Mean nearest-neighbour distance and density of crystals that contain lead

This table holds calculated values of the mean nearest-neighbour distance and density for 14 crystals that contain lead. The calculations were done in UPET 0.3.1 at the PET-OMat-S level. The mean atomic mass is simply worked out from the formula, so it is not a result of the calculations.

```
crystal      structure  mean atomic mass (u)  mean nearest-neighbour distance (Å)  density (g/cm³)
GePb7            P-43m                   190                                2.893            7.764
GeSn2Pb5          P3m1                   168                                2.894            7.121
BaCaPb4           Pnma                   168                                3.298            8.025
Pb3TeSe2         P-3m1                   151                                3.146            7.905
HgPbSeS         P4/mmm                   130                                2.921            8.305
Na2In3SnPb2       Pmmm                   115                                3.350            6.911
SiGe2Pb             P1                    95                                2.513            5.825
Si2Ge3Pb          Imm2                    80                                2.497            5.249
SnPbO3             R3c                    75                                2.181            8.746
TiPbN2            Ima2                    71                                2.046            7.217
PbZrO3             R3m                    69                                2.124            7.646
BaSn2PbO6       P4/mmm                    68                                2.251            7.828
TiSnPb2O6       P4/mmm                    68                                2.158            8.451
BaTi2PbO6       Pmc2_1                    54                                2.029            6.692
```

SnPbO3 has the highest density of the table, 8.746 g/cm³. At the other end is Si2Ge3Pb, with 5.249 g/cm³. In this table, the density and the mean nearest-neighbour distance show no clear relation to each other. Although GePb7 and BaSn2PbO6 share nearly the same density, 7.764 g/cm³ and 7.828 g/cm³, they differ clearly in mean nearest-neighbour distance, which is 2.893 Å for GePb7 and 2.251 Å for BaSn2PbO6.